I ran HISS calculations in the unnamed code for 6 crystals of space group C2/m, and the table gives the effective electron mass and minimum direct gap that came out of them. The column for mean atomic mass needs no calculation. It follows from the formula of each crystal.

| crystal | electron mass (mₑ) | mean atomic mass (u) | minimum direct gap (eV) |
|---|---|---|---|
| Y2Sc2InN5 | 0.366 | 45 | 2.64 |
| Y2C3N6 | 0.788 | 27 | 4.35 |
| Sc2Ga2InN5 | 0.550 | 41 | 3.97 |
| Sc2Al2InN5 | 0.517 | 33 | 3.87 |
| AlGa2Au3O6 | 0.531 | 71 | 2.47 |
| AlGa2Cu3O6 | 0.574 | 38 | 3.84 |

On the whole, the minimum direct gap is smaller where the mean atomic mass is higher, though not in every case. The tendency does not hold for Sc2Ga2InN5 and Sc2Al2InN5. The mean atomic mass of Sc2Ga2InN5 is 41 u and that of Sc2Al2InN5 is 33 u, but the minimum direct gap of Sc2Ga2InN5, 3.97 eV, is larger than the 3.87 eV of Sc2Al2InN5. The minimum direct gap ranges from 2.47 eV for AlGa2Au3O6 to 4.35 eV for Y2C3N6. Calculations of this kind do not show whether all of these crystals can be made, and some of them exist only on paper.